**Calculated band gaps of crystals that contain lanthanum**

For 7 crystals that contain lanthanum, band gaps were calculated with FLEUR at the PBE level, and the results are collected below. Relaxation of the structures had been done with PBEsol before this step. As for the mean atomic mass, it is given by the formula rather than computed.

```
crystal	structure	mean atomic mass (u)	band gap (eV)
La4Zr2HfO12	R-3	58.3	4.13
LaYO3	P-3m1	55.2	3.97
LaSc2BiO6	R3	53.4	3.05
La8TeSe2SO8	C2/m	77.8	2.23
BaLaCd4	F-43m	121.0	0.00
LaRh2Ge2	I4/mmm	98.0	0.00
LaSn3	Cu3Au type	123.8	0.00
```

- On average, the band gap comes to 3.34 eV for the 4 crystals that contain oxygen, against 0.00 eV for the rest.
- Looking across the table, mean atomic mass tends to fall as band gap rises, although the trend is not strict.
- For La4Zr2HfO12 and LaSc2BiO6, things go the other way: La4Zr2HfO12 leads in band gap with 4.13 eV against 3.05 eV, but its mean atomic mass is higher, at 58.3 u compared with 53.4 u.